Listed are 10 crystals that contain iron with their net spin moment per atom and mean nearest-neighbour distance, each calculated with PBEsol in the unnamed code.

| crystal | structure | net moment per atom (μB) | mean nearest-neighbour distance (Å) |
|---|---|---|---|
| Fe2TeO6 | P4_2/mnm | 0.29 | 1.896 |
| Sr2FePbO6 | I4/m | 0.33 | 2.048 |
| Sr2AlFeO6 | P4/mmm | 0.33 | 2.018 |
| Fe4C3O | R-3m | 0.37 | 1.922 |
| Sr2FeRuO6 | P4/mmm | 0.44 | 2.062 |
| FeGe | P2_13 | 0.51 | 2.342 |
| MnAlFePt | F-43m | 1.01 | 2.545 |
| FeNi | Pmma | 1.57 | 2.464 |
| Fe2Co3Pt | Pmm2 | 1.73 | 2.453 |
| Fe5Co4Pt | P4/mmm | 2.10 | 2.442 |

As a tendency, crystals whose mean nearest-neighbour distance is larger also have a larger net spin moment per atom. A counterexample is MnAlFePt, whose mean nearest-neighbour distance of 2.545 Å is larger than the 2.442 Å of Fe5Co4Pt, while its net spin moment per atom, 1.01 μB, is smaller than the 2.10 μB found for Fe5Co4Pt. Of the crystals listed, MnAlFePt has the largest mean nearest-neighbour distance, at 2.545 Å, and Fe2TeO6 the smallest mean nearest-neighbour distance, at 1.896 Å.